Calculated values for point defects in crystals that contain cadmium: change in volume per atom and distance to the site's neighbours

The table that follows gives calculated values of change in volume per atom and distance to the site's neighbours for 19 point defects in crystals that contain cadmium. All calculations were run in MACE 0.3.16 with MACE-MPA-0.

```
crystal       crystal structure                                         defect  change in volume (%)  mean distance to neighbours (Å)
BaCd2P2                   P-3m1                      S-doped, cell of 30 atoms                   0.3                           2.8450
Zn4Cd2Te3Se3               P3m1                                         25% Al                  -1.2                           2.5552
CsCdF3                     R-3m  25% Au, +3% biaxial strain in the (111) plane                   0.3                           2.3390
Cd3Te2Se                   P3m1                      P-doped, cell of 36 atoms                  -0.9                           2.5641
CaCdPb                    P-62m                                       16.7% Sc                  -2.4                           3.6064
ZnCdTeSe                   P3m1                      V-doped, cell of 32 atoms                   0.8                           2.6741
CdO                   rock salt                     Hg-doped, cell of 32 atoms                   0.8                           2.4432
Mg3Zn2CdS6                 P3m1                                        5.56% I                   1.9                           2.9008
CaCd2P2                   P-3m1                                        16.7% S                   0.0                           2.9108
MgCdSn2O6                    R3                                       12.5% Al                  -1.7                           1.9802
MgCdTe2                    P3m1                     Sb-doped, cell of 36 atoms                   0.3                           2.7757
ZnCd2HgS4                  P3m1                                         25% As                   2.3                           2.6696
CdCuAgSiSe4                 I-4                     Bi-doped, cell of 32 atoms                   1.6                           2.8861
CdPbTeS                     R3m                                       7.69% As                  -0.8                           2.9552
Zn2Cd4Se5S                 P3m1                     Au-doped, cell of 36 atoms                   0.9                           2.6636
Zn3Cd3TeSe5                P3m1                     Ga-doped, cell of 48 atoms                   0.2                           2.5592
CdPbTe2                    R-3m                                         25% Bi                   2.9                           3.1686
Zn5Cd3S8                   P3m1                                       4.17% Cl                   1.0                           2.7288
ZnCdTe2                     R3m                                       14.3% Mn                   0.7                           2.7741
```

Within this set, CdPbTe2 with 25% Bi shows the largest change in volume per atom and CaCdPb with 16.7% Sc the smallest. No clear relation between distance to the site's neighbours and change in volume per atom emerges from this table.